## The Young's modulus and formation energy of crystals that contain oxygen from calculation

The Young's modulus and formation energy reported here for 9 crystals that contain oxygen are calculated values. I obtained them with SevenNet-0, as implemented in SevenNet 0.13.0, and list them in the table.

```
crystal	structure	Young's modulus (GPa)	formation energy (eV/atom)
Ge3Se5O	P1	30.5	-0.4112
In2Cd3O6	R3m	67.2	-1.2676
Zn3Cu2O5	R3m	73.5	-1.0364
Bi4TeSeO4	Cmmm	77.4	-0.9782
ZrHfCd2O6	P4/mmm	133.5	-2.1785
KLaZr2O6	Pmm2	151.5	-3.1754
ZrHfSn2O8	P-1	214.3	-2.5486
MgO	rock salt	215.1	-2.7260
SiGeSn2O8	Immm	275.2	-1.8365
```

Of the crystals in the table, Ge3Se5O has the highest formation energy, -0.4112 eV/atom, and KLaZr2O6 has the lowest, -3.1754 eV/atom. On the whole, the Young's modulus falls as the formation energy rises: where the formation energy is higher, the Young's modulus is mostly lower. I find a departure from this tendency in SiGeSn2O8 and KLaZr2O6. The formation energy is -1.8365 eV/atom for SiGeSn2O8 and -3.1754 eV/atom for KLaZr2O6, so it is higher for SiGeSn2O8, yet the Young's modulus of SiGeSn2O8, 275.2 GPa, is higher than the 151.5 GPa of KLaZr2O6. The comparison of Bi4TeSeO4 with In2Cd3O6 runs against the tendency too: the formation energy is higher for Bi4TeSeO4 (-0.9782 eV/atom) than for In2Cd3O6 (-1.2676 eV/atom), but the Young's modulus of Bi4TeSeO4 (77.4 GPa) is higher than the 67.2 GPa I calculate for In2Cd3O6. I find a mean formation energy of -2.6342 eV/atom for the 3 crystals that contain zirconium, and of -1.3760 eV/atom for the rest.